Point defects in crystals that contain titanium, calculated change in volume per atom, distance to the site's neighbours and density of states near the Fermi level

Calculations with PBEsol in the unnamed plane-wave code gave the change in volume per atom, distance to the site's neighbours and density of states near the Fermi level shown here. The set covers 11 point defects in crystals that contain titanium.

```
crystal        crystal structure                      defect  change in volume (%)  mean distance to neighbours (Å)  DOS within 0.4 eV of the Fermi level (states/eV per atom)
Ti4O5                       I4/m                    6.25% Cd                 2.268                           2.2018                                                      0.406
ZrHf4Ti2IrSi8                 Pm                      25% Na                 1.175                           2.7370                                                      0.392
TiCo3Rh3Mo                  P4mm  Ru-doped, cell of 32 atoms                 0.952                           2.6057                                                      0.872
Ti2SiGe                     C2/m                    12.5% As                 0.917                           2.8425                                                      0.604
ZrTiSi2                   P2_1/m                    6.25% Al                 0.784                           2.6763                                                      0.383
Ti2O3                       R-3c                     4.17% F                 0.681                           2.1701                                                      0.599
Ti10Ga6C                   P-31m                      10% Ta                 0.612                           2.6779                                                      0.850
Ti2Al9Ni2Cu2                P3m1                      25% Co                -0.131                           2.5934                                                      0.461
Ti                        P6/mmm   W-doped, cell of 48 atoms                -0.134                           2.8246                                                      1.181
TiIrO4                      Cmmm  Rh-doped, cell of 24 atoms                -0.344                           1.9771                                                      0.362
TiAu                      P4/nmm  Zn-doped, cell of 32 atoms                -0.500                           2.9427                                                      0.587
```

The change in volume per atom is largest for Ti4O5 with 6.25% Cd and smallest for Zn-doped TiAu. The two values are 2.268 % and -0.500 %. The distance to the site's neighbours gives no useful guide to the change in volume per atom for these crystals.